Calculated values of volume per atom, density of states near the Fermi level and density are reported here for 6 crystals that contain manganese. They were obtained with CP2K at the LDA level. We note that the mean atomic mass follows from the composition and was not computed. Volumes obtained with LDA tend to be somewhat smaller than measured values, so the corresponding densities are slightly overestimated.

\begin{tabular}{lrrrrr}
\hline
crystal & structure & mean atomic mass (u) & volume per atom (Å³) & DOS within 0.2 eV of the Fermi level (states/eV per atom) & density (g/cm³) \\
\hline
La2Mn2I & P-6m2 & 102.92 & 23.87 & 1.02 & 7.16 \\
Mn2SeS & P4mm & 55.23 & 16.52 & 0.57 & 5.55 \\
MnNi2P & Heusler & 50.82 & 10.67 & 0.57 & 7.91 \\
MnP & Pnma & 42.96 & 11.27 & 0.55 & 6.33 \\
Mg2MnIn & Heusler & 54.59 & 19.14 & 0.54 & 4.74 \\
MnO2 & P4\_2/mnm & 28.98 & 8.78 & 0.26 & 5.48 \\
\hline
\end{tabular}

There is a broad tendency for the density of states near the Fermi level to increase with the mean atomic mass: entries with a higher mean atomic mass mostly show a higher density of states near the Fermi level. The trend does not hold for Mg2MnIn and MnNi2P. The mean atomic mass is higher for Mg2MnIn (54.59 u) than for MnNi2P (50.82 u), but the density of states near the Fermi level of Mg2MnIn, 0.54 states/eV per atom, is lower than the 0.57 states/eV per atom of MnNi2P. The values of density of states near the Fermi level span the interval between 0.26 states/eV per atom, for MnO2, and 1.02 states/eV per atom, for La2Mn2I.